**The density, mean nearest-neighbour distance and minimum direct gap of crystals of space group P-4m2, as calculated**

The following table holds calculated values of the density, mean nearest-neighbour distance and minimum direct gap for 10 crystals of space group P-4m2. The calculations were done with PBE in GPAW 26.7.0.

\begin{tabular}{lrrr}
\hline
crystal & density (g/cm³) & mean nearest-neighbour distance (Å) & minimum direct gap (eV) \\
\hline
Pb2SeS & 5.647 & 2.90 & 0.956 \\
Al7GaAs8 & 3.767 & 2.48 & 1.458 \\
Al3BAs4 & 3.860 & 2.37 & 0.876 \\
LuTaO4 & 10.121 & 2.08 & 2.704 \\
B2SbP & 4.908 & 2.08 & 0.704 \\
Hf3SnO8 & 9.417 & 2.07 & 2.467 \\
Hf3TiO8 & 8.914 & 2.04 & 2.283 \\
HfSiO4 & 7.182 & 1.89 & 2.405 \\
TiGeO4 & 4.985 & 1.86 & 1.915 \\
SnC3 & 6.193 & 1.81 & 0.582 \\
\hline
\end{tabular}

Of all crystals listed, LuTaO4 has the highest density, at 10.121 g/cm³, and Al7GaAs8 the lowest, at 3.767 g/cm³. The minimum direct gap and the density broadly rise together: the crystals with a larger minimum direct gap mostly have a higher density. This does not hold for Al7GaAs8 and SnC3. The minimum direct gap of Al7GaAs8 is larger (1.458 eV against 0.582 eV), but its density is lower, at 3.767 g/cm³ against 6.193 g/cm³. Averaged over the 5 crystals that contain oxygen, the density comes to 8.124 g/cm³. The other crystals give a mean of 4.875 g/cm³.